Covered here: 7 crystals of the Cu3Au type, each with its maximum zone-centre phonon frequency without LO shift, density and lattice parameter a as calculated by PBEsol in VASP 6.6.1.

| crystal | max. phonon at Γ, no LO shift (cm⁻¹) | density (g/cm³) | a (Å) |
|---|---|---|---|
| BaHg3 | 91.1 | 10.5 | 4.89 |
| CuHg3 | 113.6 | 14.4 | 4.25 |
| InAg3 | 157.3 | 10.3 | 4.14 |
| TiAg3 | 188.1 | 9.1 | 4.08 |
| NbPt3 | 171.1 | 18.3 | 3.95 |
| Li3Pd | 436.4 | 3.7 | 3.84 |
| InCu3 | 211.3 | 9.3 | 3.79 |

Sorting by lattice parameter a shows a tendency: the larger the lattice parameter a, the lower the maximum zone-centre phonon frequency without LO shift, with some departures. For TiAg3 (lattice parameter a 4.08 Å, maximum zone-centre phonon frequency without LO shift 188.1 cm⁻¹) and NbPt3 (lattice parameter a 3.95 Å, maximum zone-centre phonon frequency without LO shift 171.1 cm⁻¹), the tendency fails: the larger lattice parameter a belongs to TiAg3, yet its maximum zone-centre phonon frequency without LO shift is higher. Values of lattice parameter a range from 3.79 Å for InCu3 up to 4.89 Å for BaHg3.